Formation energy and mean nearest-neighbour distance for a set of crystals of space group R3m

Using CP2K 2026.2 with PBE, we obtained the formation energy and mean nearest-neighbour distance of 10 crystals of space group R3m, listed below.

| crystal | formation energy (eV/atom) | mean nearest-neighbour distance (Å) |
|---|---|---|
| HfSi3O8 | −2.7554 | 1.65 |
| ScBN2 | −0.7026 | 1.71 |
| Hf2SiN4 | −1.3706 | 1.88 |
| Hf2NbN2 | −1.4184 | 2.24 |
| ZrTaSiN | −0.8216 | 2.33 |
| Hf2Si3Ge4C | 0.2390 | 2.34 |
| Zn5TeS4 | −0.7456 | 2.38 |
| GaInAs2 | −0.2720 | 2.55 |
| GeSn2Pb2 | 0.1478 | 2.82 |
| K2Ba3Ca3 | 0.1338 | 4.10 |

As a general tendency, the mean nearest-neighbour distance is larger in crystals whose formation energy is higher. For ScBN2 and Hf2NbN2 the pattern is reversed: ScBN2 leads in formation energy (−0.7026 eV/atom against −1.4184 eV/atom), yet its mean nearest-neighbour distance is smaller (1.71 Å against 2.24 Å). We see the same departure for Hf2Si3Ge4C compared with GaInAs2. The formation energy is higher for Hf2Si3Ge4C (0.2390 eV/atom against −0.2720 eV/atom), yet the mean nearest-neighbour distance is smaller for Hf2Si3Ge4C (2.34 Å against 2.55 Å).